Comparing elastic constant C11 and Young's modulus across crystals of two elements

For this part of the report we calculated the elastic constant C11 and Young's modulus of 9 crystals of two elements using PET-OMAD-S in UPET 0.3.1, and the results are collected in the table.

| crystal | C11 (GPa) | Young's modulus (GPa) |
|---|---|---|
| LiIr (WC type) | 379.4 | 165.14 |
| Nb3Au (Pm-3n) | 306.8 | 150.04 |
| Si3C (P-4m2) | 198.4 | 187.71 |
| YSb (rock salt) | 159.7 | 90.38 |
| TiAl4 (I4/mmm) | 154.7 | 98.90 |
| Si5Ge7 (P3) | 136.1 | 113.00 |
| CaSe (rock salt) | 111.3 | 79.14 |
| CuS (wurtzite) | 109.7 | 50.96 |
| MgTe (R3m) | 53.0 | 29.48 |

Si3C comes out with the highest Young's modulus in the table, 187.71 GPa, while MgTe has the lowest, 29.48 GPa. Most of the time, the crystals whose elastic constant C11 is higher are also the ones whose Young's modulus is higher. YSb and Si5Ge7 depart from this pattern. The elastic constant C11 is higher for YSb (159.7 GPa) than for Si5Ge7 (136.1 GPa), yet the Young's modulus of YSb, at 90.38 GPa, is lower than the 113.00 GPa found for Si5Ge7.